The following table presents calculated values of the lattice parameter a and band gap for 12 crystals of space group R32 that contain lead. The calculations were performed in VASP with r2SCAN. It should be kept in mind that the mean atomic mass follows from the formula and is therefore not an outcome of the calculations.

| crystal | a (Å) | mean atomic mass (u) | band gap (eV) |
|---|---|---|---|
| HgPbO3 | 5.8419 | 91.16 | 0.000 |
| ZrIn2PbO6 | 5.7939 | 62.41 | 2.276 |
| Sc2ZrPbO6 | 5.6719 | 48.43 | 2.800 |
| Sc2TiPbO6 | 5.5838 | 44.10 | 1.712 |
| Mg5Pb | 5.5580 | 54.79 | 0.000 |
| HfFe2PbO6 | 5.5111 | 59.34 | 0.342 |
| SrAl2PbO6 | 5.3129 | 44.48 | 0.201 |
| ZrAl2PbO6 | 5.2956 | 44.84 | 2.435 |
| Al2SnPbO6 | 5.2910 | 47.59 | 0.258 |
| HfAl2PbO6 | 5.2844 | 53.56 | 2.813 |
| TiAl2PbO6 | 5.2255 | 40.50 | 0.968 |
| Sc2PbB2O7 | 5.1729 | 35.89 | 4.602 |

The largest lattice parameter a in the table belongs to HgPbO3, at 5.8419 Å, while the smallest is that of Sc2PbB2O7, at 5.1729 Å. As a general tendency, rather than a rule, the crystals with a larger lattice parameter a are also those with a higher mean atomic mass. Sc2TiPbO6 departs from this tendency: its lattice parameter a is larger than that of HfAl2PbO6 (5.5838 Å against 5.2844 Å), yet its mean atomic mass is lower (44.10 u against 53.56 u). Another case of this kind concerns Sc2ZrPbO6 and HfFe2PbO6. Of the two, Sc2ZrPbO6 has the larger lattice parameter a, 5.6719 Å as opposed to 5.5111 Å, whereas its mean atomic mass is lower: 48.43 u against 59.34 u for HfFe2PbO6. A mean lattice parameter a of 5.2819 Å is found for the 5 crystals that contain aluminium, compared with 5.5905 Å for the rest of the table. As one element is replaced by its heavier group neighbours (TiAl2PbO6 5.2255 Å, ZrAl2PbO6 5.2956 Å, HfAl2PbO6 5.2844 Å), the lattice parameter a shows no monotonic trend.